Distance to the site's neighbours and maximum gap near the Fermi level of gallium-doped crystals that contain oxygen

This table covers 15 gallium-doped crystals that contain oxygen. Its columns give the distance to the site's neighbours and maximum gap near the Fermi level. The numbers come from PBE calculations run in the unnamed plane-wave code.

| crystal | crystal structure | defect | mean distance to neighbours (Å) | max. gap near the Fermi level (eV) |
|---|---|---|---|---|
| YScSi2O7 | C2 | Ga-doped, cell of 33 atoms | 1.84 | 4.6 |
| Al2O3 | C2/m | Ga-doped, cell of 40 atoms | 1.85 | 4.2 |
| Ba2MnO3 | C2/c | Ga-doped, cell of 24 atoms | 1.89 | 0.4 |
| MgZn4O5 | R3m | Ga-doped, cell of 30 atoms | 1.91 | 0.6 |
| MgZnO2 | Cmmm | Ga-doped, +1.6% biaxial strain in the (001) plane, cell of 32 atoms | 1.91 | 1.8 |
| SrTiO3 | cubic perovskite | Ga-doped, cell of 40 atoms | 2.00 | 1.9 |
| MnAl2O4 | spinel | Ga-doped, cell of 28 atoms | 2.02 | 2.0 |
| Mg2SiSnO6 | R3 | Ga-doped, cell of 40 atoms | 2.03 | 3.5 |
| SnO2 | Pbcn | Ga-doped, cell of 24 atoms | 2.03 | 1.0 |
| Mg2HfSiO6 | R3 | Ga-doped, cell of 40 atoms | 2.04 | 4.6 |
| Mg2SnO4 | Imma | Ga-doped, cell of 28 atoms | 2.05 | 2.6 |
| MgZnSn4O10 | Amm2 | Ga-doped, cell of 48 atoms | 2.06 | 1.3 |
| MgGeO3 | R-3 | Ga-doped, cell of 40 atoms | 2.11 | 3.1 |
| Mg4ZnO5 | R-3m | Ga-doped, cell of 40 atoms | 2.17 | 2.8 |
| HfTiPb2O6 | P4mm | Ga-doped, cell of 30 atoms | 2.62 | 1.1 |

Does the maximum gap near the Fermi level depend on the distance to the site's neighbours here? The table gives no clear sign of it. Which crystal has the largest distance to the site's neighbours? The answer is Ga-doped HfTiPb2O6, with 2.62 Å. The smallest distance to the site's neighbours is found for Ga-doped YScSi2O7, with 1.84 Å.